A table of distance to the site's neighbours and substitution energy for chlorine-doped crystals

For 21 chlorine-doped crystals, we calculated the distance to the site's neighbours and substitution energy using PBEsol as implemented in GPAW, and the results are collected here.

```
crystal      crystal structure                             defect  mean distance to neighbours (Å)  substitution energy (eV)
CuS2                      Pa-3         Cl-doped, cell of 24 atoms                           2.1357                      0.53
LiFeP                   P4/nmm         Cl-doped, cell of 24 atoms                           2.1669                      1.54
CaCrF4                  I4/mcm         Cl-doped, cell of 24 atoms                           2.2477                      2.66
KLaTi2O6                P4/mmm         Cl-doped, cell of 40 atoms                           2.3079                      3.08
BeSe               zinc blende         Cl-doped, cell of 54 atoms                           2.3384                      1.57
SiGeO4                    Cmmm         Cl-doped, cell of 24 atoms                           2.3533                      5.86
Cu2SeBr                    R3m         Cl-doped, cell of 28 atoms                           2.3633                     -0.14
MoAsBr                       –  Cl-doped, sheet, cell of 36 atoms                           2.4135                     -0.59
ZrHf2C3                  P-3m1         Cl-doped, cell of 24 atoms                           2.4961                      0.24
Zn3SeS2                   P3m1         Cl-doped, cell of 24 atoms                           2.5362                      1.24
Pt3Se4S2                     –  Cl-doped, sheet, cell of 27 atoms                           2.6172                      0.44
HfS2                         –  Cl-doped, sheet, cell of 36 atoms                           2.6714                     -0.33
Zr2Sn2Se3S5                 Cm         Cl-doped, cell of 24 atoms                           2.7632                     -1.01
YS                   rock salt         Cl-doped, cell of 32 atoms                           2.8394                      1.53
Ga7Te10                    R32         Cl-doped, cell of 34 atoms                           2.8547                     -0.37
Cd3Hg3Te4S2                 Pm         Cl-doped, cell of 24 atoms                           2.9349                     -0.43
PbSnS2                    Pmmm         Cl-doped, cell of 24 atoms                           3.0383                     -0.06
GeBi2Te2S2                   –  Cl-doped, sheet, cell of 28 atoms                           3.0665                      0.05
CdPbTe2                   R-3m         Cl-doped, cell of 28 atoms                           3.1882                     -0.95
RbSn2AsBr2               P-6m2         Cl-doped, cell of 24 atoms                           3.2114                     -0.23
PbTe                 NiAs type         Cl-doped, cell of 32 atoms                           3.2284                     -0.53
```

The substitution energy ranges from -1.01 eV for Cl-doped Zr2Sn2Se3S5 to 5.86 eV for Cl-doped SiGeO4. The distance to the site's neighbours and the substitution energy broadly move in opposite directions: where the distance to the site's neighbours is larger, the substitution energy is mostly lower. Compare Cl-doped GeBi2Te2S2 and Cl-doped MoAsBr: the distance to the site's neighbours is larger for Cl-doped GeBi2Te2S2 (3.0665 Å against 2.4135 Å), while the substitution energy of Cl-doped GeBi2Te2S2 is higher (0.05 eV against -0.59 eV). Defect energies are for neutral defects, with atoms exchanged with the pure elements.